# Table of Debye temperature and bulk modulus: crystals of space group R3m

I ran PET-OMat-S calculations in UPET for 17 crystals of space group R3m and collected their Debye temperature and bulk modulus in the table below.

```
crystal,elastic Debye temperature (K),bulk modulus (GPa)
TiMoHN,646,247.2
Nb4CrCN4,594,239.8
AlFeAs2O6,391,90.3
NaTiBrN,382,66.9
AlInP2,368,69.2
ZrNbSiGe,340,126.5
Al2SbAs,320,56.7
AlInSbP,282,52.7
BaHfCCl,281,67.2
In2Ni3PBr,277,68.8
LaFeAs2O6,257,68.0
Ga2Cu2Pt,212,116.3
Cd5TeSeS3,192,46.0
K4CdAsP,176,15.3
SnPb4TeSe4,174,38.6
MgMnTe2,174,37.0
CdPbTeSe,158,45.7
```

Sorting by Debye temperature roughly sorts by bulk modulus too, since higher Debye temperatures tend to come with higher bulk moduli. NaTiBrN and Ga2Cu2Pt go against this. NaTiBrN has the higher Debye temperature of the two, 382 K compared with 212 K, but its bulk modulus, 66.9 GPa, is lower than the 116.3 GPa of Ga2Cu2Pt.